Maximum atomic spin moment and minimum direct gap for a set of crystals that contain oxygen

We have now completed PW91 calculations in SIESTA for 9 crystals that contain oxygen, and the table below gives the resulting maximum atomic spin moment and minimum direct gap for each of them. The geometries entering these calculations come from an earlier relaxation with PBEsol.

\begin{tabular}{lrrr}
\hline
crystal & structure & max. spin moment of an atom (μB) & minimum direct gap (eV) \\
\hline
BaNi2N2O8 & R-3 & 1.47 & 1.3 \\
MnRh2O4 & spinel & 4.29 & 0.8 \\
BaNi2Sb2O8 & R-3 & 1.49 & 0.6 \\
BiFeO3 & R3c & 3.69 & 1.1 \\
BaV2Ni2O8 & R-3 & 1.38 & 1.2 \\
BaNi2P2O8 & R-3 & 1.57 & 1.7 \\
BaNi2As2O8 & R-3 & 1.53 & 1.7 \\
LiCr4BiO8 & I-4m2 & 2.73 & 1.5 \\
Co3O4 & Fd-3m & 2.25 & 0.2 \\
\hline
\end{tabular}

Of all the entries, MnRh2O4 shows the largest maximum atomic spin moment, namely 4.29 μB, and BaV2Ni2O8 the smallest, namely 1.38 μB. Knowing the minimum direct gap of a crystal in this table tells us little about its maximum atomic spin moment. For the rest of the table the mean maximum atomic spin moment is 3.24 μB, whereas for the 5 crystals that contain nickel it is 1.49 μB.